**Calculated density, formation energy and lattice parameter a for crystals of space group P4/nmm that contain gold**

For 8 crystals of space group P4/nmm that contain gold, we calculated the density, formation energy and lattice parameter a with MACE-MPA-0 in MACE 0.3.16, and the results are collected below. No calculation is needed for the mean atomic mass, which is fixed by the chemical formula.

```
crystal   mean atomic mass (u)  density (g/cm³)  formation energy (eV/atom)  a (Å)
AlAuTeSe                   108              7.6                      -0.192   3.86
AlAuSeO                     80              7.8                      -1.320   3.75
LaAuSb2                    145              9.0                      -0.782   4.52
YAuSb2                     132              9.1                      -0.649   4.42
ZrAu                       144             12.1                      -0.509   3.50
TiAu                       122             12.1                      -0.434   3.29
NbAu                       145             13.2                      -0.072   3.40
TaAu                       189             17.8                      -0.079   3.41
```

Crystals with a larger lattice parameter a mostly show a lower density, with some exceptions. One exception is LaAuSb2 against AlAuTeSe: LaAuSb2 has the larger lattice parameter a (4.52 Å against 3.86 Å), yet its density is higher, at 9.0 g/cm³ compared with 7.6 g/cm³. Of all the entries, LaAuSb2 comes out with the largest lattice parameter a (4.52 Å) and TiAu with the smallest lattice parameter a (3.29 Å). The lattice parameter a of NbAu and of TaAu is nearly identical, at 3.40 Å and 3.41 Å, yet the density is 13.2 g/cm³ for NbAu and 17.8 g/cm³ for TaAu.